This table collects the calculated maximum gap near the Fermi level and maximum atomic spin moment of 6 point defects in crystals that contain indium. SIESTA serves for all calculations, which use AM05. Before computing these values, we optimize the structures with PBEsol.

| crystal | crystal structure | defect | max. gap near the Fermi level (eV) | max. spin moment of an atom (μB) |
|---|---|---|---|---|
| AlGa2InO6 | R3 | Ga vacancy (site 1 of 2), cell of 39 atoms | 2.616 | 0.4 |
| ScZnInO4 | R3m | Zn-on-In antisite, cell of 28 atoms | 2.025 | 0.1 |
| ScGa2InO6 | P-3m1 | Cd-doped, cell of 30 atoms | 1.886 | 0.2 |
| AlGaIn2O6 | P-6m2 | In vacancy, cell of 29 atoms | 1.882 | 0.3 |
| InAlN2 | P3m1 | Al vacancy, +1.6% biaxial strain in the (0001) plane, cell of 35 atoms | 0.846 | 0.6 |
| Al4InSb5 | R3m | Al vacancy (site 3 of 4), cell of 29 atoms | 0.543 | 0.2 |

The largest maximum gap near the Fermi level belongs to the Ga vacancy in AlGa2InO6 (2.616 eV) and the smallest maximum gap near the Fermi level to the Al vacancy in Al4InSb5 (0.543 eV). Across the table, the maximum atomic spin moment gives no clear indication of the maximum gap near the Fermi level. We split the table into the 3 crystals that contain gallium and the others. Their mean maximum gap near the Fermi level is 2.128 eV and 1.138 eV, respectively.